**Computed elastic constant C13, shear modulus and elastic constant C44 of crystals of space group P-6m2**

This entry records elastic constant C13, shear modulus and elastic constant C44 of 14 crystals of space group P-6m2. The values were calculated with MACE-MPA-0, using MACE 0.3.16.

| crystal | C13 (GPa) | shear modulus (GPa) | C44 (GPa) |
|---|---|---|---|
| PtIr9 | 243.08 | 135.38 | 90.5 |
| LiCo6B4 | 162.35 | 100.13 | 121.1 |
| TaV2MoP4 | 147.38 | 128.30 | 166.7 |
| Y2MnCrO6 | 125.98 | 61.97 | 82.1 |
| MnFe7 | 109.22 | 93.28 | 71.7 |
| ScAlBi2O6 | 106.72 | 43.69 | 76.7 |
| Nb4AlCdC2 | 85.98 | 71.69 | 71.1 |
| Fe3Mo3Sn2 | 68.53 | 42.06 | 30.4 |
| In3Pd8Bi | 63.96 | 21.25 | 10.8 |
| Al9Ni | 57.25 | 19.34 | 11.0 |
| Sr2Au2AsP | 29.77 | 31.79 | 27.6 |
| InAgPb2 | 29.38 | 5.78 | 12.0 |
| K3ICl2 | 8.05 | 7.82 | 7.4 |
| Li6SeC | 7.85 | 18.43 | 18.5 |

On the whole, a higher shear modulus went with a higher elastic constant C13 in this table. Li6SeC and InAgPb2 did not fit the tendency. Li6SeC had the higher shear modulus, 18.43 GPa against 5.78 GPa, and still the lower elastic constant C13, 7.85 GPa against 29.38 GPa. The highest shear modulus was found for PtIr9, at 135.38 GPa. The lowest shear modulus was that of InAgPb2, at 5.78 GPa.